## Computed maximum atomic spin moments of crystals that contain zirconium

Using GPAW at the PBEsol level, we obtain the maximum atomic spin moments of 10 crystals that contain zirconium, listed in the table. The structures come from a prior relaxation with PBE. We take the mean atomic mass directly from the formula, not from the calculations.

```
crystal              mean atomic mass (u)  max. spin moment of an atom (μB)
NaZr2CoCl11 (C2/m)                     44                             2.425
ZrFe6Ge6 (P6/mmm)                      66                             1.791
Sr2ZrFeO6 (Fm-3m)                      42                             1.696
SrCaZrFeO6 (F-43m)                     37                             1.692
ZrNbFe4 (F-43m)                        68                             1.631
Zr2GaFe3 (P6_3/mmc)                    70                             1.583
ZrHf2MoO8 (P2)                         56                             1.541
ZrTi2MoO8 (C222)                       34                             1.223
ZrTi2NbO8 (C222)                       34                             0.121
ZrCo2 (cubic Laves)                    70                             0.001
```

Among the crystals, NaZr2CoCl11 reaches the largest maximum atomic spin moment with 2.425 μB, while ZrCo2 shows the smallest maximum atomic spin moment with 0.001 μB. For these crystals, knowing the maximum atomic spin moment tells us little about the mean atomic mass.